Crystals of space group P222_1: formation energy and band gap

I calculated the formation energy and band gap of 14 crystals of space group P222_1 with PBEsol, using GPAW, and collected the results in the table below. The mean atomic mass follows from the chemical formula alone, so it is not a computed result.

| crystal | formation energy (eV/atom) | band gap (eV) | mean atomic mass (u) |
|---|---|---|---|
| BC2N | −0.2405 | 2.00 | 12.2 |
| GaInAu2S4 | −0.3359 | 0.00 | 88.3 |
| AlGa2InSb4 | 0.0140 | 0.00 | 96.0 |
| AlInAu2S4 | −0.4467 | 0.63 | 83.0 |
| ZrHfSiO6 | −3.0379 | 4.73 | 43.8 |
| ScInAu2S4 | −0.6441 | 1.07 | 85.2 |
| AlGaAg2S4 | −0.6398 | 1.27 | 55.1 |
| TaNbMoSi6 | −0.5903 | 0.00 | 59.8 |
| InTlAu2S4 | −0.1639 | 0.00 | 105.2 |
| Li2ScInS4 | −1.2732 | 2.63 | 37.7 |
| TaWSi2C4 | 0.3194 | 0.00 | 58.6 |
| ScInAg2S4 | −0.7753 | 1.19 | 63.0 |
| ScInCu2S4 | −0.8491 | 0.88 | 51.9 |
| In2AgAuS4 | −0.3715 | 0.00 | 82.8 |

In this table TaWSi2C4 reaches the highest formation energy, 0.3194 eV/atom, while ZrHfSiO6 has the lowest formation energy, −3.0379 eV/atom. Most crystals with a larger band gap come out with a lower formation energy. This does not hold for BC2N and TaNbMoSi6: BC2N has the larger band gap of the two, 2.00 eV against 0.00 eV, and still the higher formation energy, −0.2405 eV/atom against −0.5903 eV/atom.